### Results for crystals of space group Pm: bulk modulus, shear modulus and density

The following 9 crystals of space group Pm were calculated with EAM in LAMMPS, and the table gives their bulk modulus, shear modulus and density.

| crystal | bulk modulus (GPa) | shear modulus (GPa) | density (g/cm³) |
|---|---|---|---|
| Fe5Ni4Pt3 | 180.6 | 46 | 13.034 |
| Cu4AgPt | 105.0 | 30 | 11.792 |
| Fe2Ni5Pd4Pt | 160.7 | 48 | 11.162 |
| Fe2Co3Ni6Pt | 177.3 | 66 | 10.337 |
| Fe6Co2Ni3Pt | 149.7 | 43 | 9.961 |
| Co9CuAg2 | 153.2 | 45 | 9.108 |
| Fe3Co4Pd | 190.3 | 64 | 9.042 |
| Fe7Co4Ni3 | 140.5 | 45 | 8.372 |
| AlNiCu2Ag | 113.6 | 31 | 7.610 |

At the upper end of the bulk modulus range is Fe3Co4Pd with 190.3 GPa. At the lower end is Cu4AgPt with 105.0 GPa. A higher bulk modulus mostly goes with a higher shear modulus in this set. The tendency does not hold for Fe5Ni4Pt3 compared with Fe2Ni5Pd4Pt. With a higher bulk modulus (180.6 GPa, against 160.7 GPa for Fe2Ni5Pd4Pt), Fe5Ni4Pt3 has a lower shear modulus, 46 GPa against 48 GPa. With almost equal bulk moduli, 180.6 GPa for Fe5Ni4Pt3 and 177.3 GPa for Fe2Co3Ni6Pt, the two crystals differ clearly in shear modulus, at 46 GPa and 66 GPa.